For 14 crystals that contain silicon, the density and volume per atom were computed at the SevenNet-0+D3(BJ) level with SevenNet 0.13.0. The table gives the results.

| crystal | density (g/cm³) | volume per atom (Å³) |
|---|---|---|
| HfSiO4 (F-43m) | 3.2 | 23.19 |
| ZrSiO4 (P2) | 3.0 | 17.00 |
| Si2SnO6 (C222) | 3.1 | 16.28 |
| BaSr2MgSi2O8 (P-3m1) | 4.7 | 13.23 |
| Y2Si2O7 (C2/m) | 4.0 | 13.21 |
| Mg4Zr2SiSnN8 (P1) | 4.2 | 13.18 |
| Hf2SiSnO8 (Immm) | 7.7 | 11.28 |
| MgZnSiO4 (Cm) | 3.8 | 11.24 |
| Mg4Si3GeN8 (P1) | 3.5 | 10.87 |
| ZrHfSi2O8 (Imm2) | 6.1 | 10.29 |
| Al4SiSnO10 (Amm2) | 4.2 | 10.21 |
| SiGe2SnO8 (Cmm2) | 5.9 | 9.82 |
| SiGe5N8 (F-43m) | 6.1 | 9.76 |
| Si3GeO8 (P2) | 4.9 | 8.08 |

- In most pairs of crystals, the one with the larger volume per atom has the lower density.
- An exception appears between BaSr2MgSi2O8 (volume per atom 13.23 Å³, density 4.7 g/cm³) and Mg4Si3GeN8 (volume per atom 10.87 Å³, density 3.5 g/cm³). The volume per atom is larger for BaSr2MgSi2O8, but its density is higher.
- A mean atomic mass of 37.2 u for BaSr2MgSi2O8, against 22.9 u for Mg4Si3GeN8, explains why BaSr2MgSi2O8 is the denser crystal even though its volume per atom is the larger one.
- At the top of the density range stands Hf2SiSnO8 with 7.7 g/cm³. At the bottom stands ZrSiO4 with 3.0 g/cm³.